**Table of maximum atomic spin moment and density of states near the Fermi level for point defects in crystals that contain cobalt**

Listed below are the maximum atomic spin moment and density of states near the Fermi level of 13 point defects in crystals that contain cobalt. All values were obtained from PBEsol calculations in GPAW.

```
crystal      crystal structure                               defect  max. spin moment of an atom (μB)  DOS within 0.4 eV of the Fermi level (states/eV per atom)
TaNbCo4                  F-43m  Co-on-Ta antisite, cell of 24 atoms                               1.0                                                        1.4
TaCo2              cubic Laves           Pt-doped, cell of 24 atoms                               0.3                                                        1.4
Co                         fcc           Be-doped, cell of 27 atoms                               1.6                                                        1.2
CoNiPt                    I4mm  Pt-on-Ni antisite, cell of 27 atoms                               1.9                                                        1.1
FeCo                 CsCl type           Sb-doped, cell of 32 atoms                               2.7                                                        1.0
Fe5Co2Ni2Pt               P4mm                               20% Au                               2.8                                                        0.9
Fe3Co                   P4/mmm                               25% Mn                               2.4                                                        0.9
Ti3AlCo4                 Im-3m           Ge-doped, cell of 32 atoms                               0.6                                                        0.9
CoO                       R-3m         Co vacancy, cell of 27 atoms                               2.3                                                        0.9
Co3Cu2                   P-3m1                             5.56% Ru                               1.7                                                        0.8
Fe9Co7                   Pm-3m           Mn-doped, cell of 32 atoms                               2.7                                                        0.7
GaCo                 CsCl type           Sn-doped, cell of 32 atoms                               0.2                                                        0.6
Al4Co2CuIr                R-3m           Au-doped, cell of 32 atoms                               0.2                                                        0.5
```

The data give no indication of a systematic dependence of the density of states near the Fermi level on the maximum atomic spin moment.